This table gives calculated values of the bulk modulus, effective electron mass and effective hole mass for 6 crystals of 5 elements. The calculations used r2SCAN+rVV10 as implemented in the unnamed code.

\begin{tabular}{lrrr}
\hline
crystal & bulk modulus (GPa) & electron mass (mₑ) & hole mass (mₑ) \\
\hline
MgZn3Cd2Se3S3 (P31m) & 62.44 & 0.170 & 0.437 \\
Mg2Zn3CdSe3S3 (P31m) & 62.47 & 0.191 & 0.518 \\
MgZnCd2S2O2 (Amm2) & 79.57 & 0.202 & 0.515 \\
ZnBe3Te2SeS (Cm) & 69.33 & 0.317 & 0.327 \\
ZnBe3TeSe2S (Cm) & 74.75 & 0.320 & 0.369 \\
ZrTiSnPbO6 (R3m) & 136.77 & 1.842 & 0.760 \\
\hline
\end{tabular}

On the whole, the bulk modulus and the effective electron mass rise together: where the bulk modulus is higher, the effective electron mass is mostly larger too. MgZnCd2S2O2 and ZnBe3Te2SeS go against this tendency. The bulk modulus of MgZnCd2S2O2 is higher (79.57 GPa against 69.33 GPa), while its effective electron mass is smaller: 0.202 mₑ against 0.317 mₑ.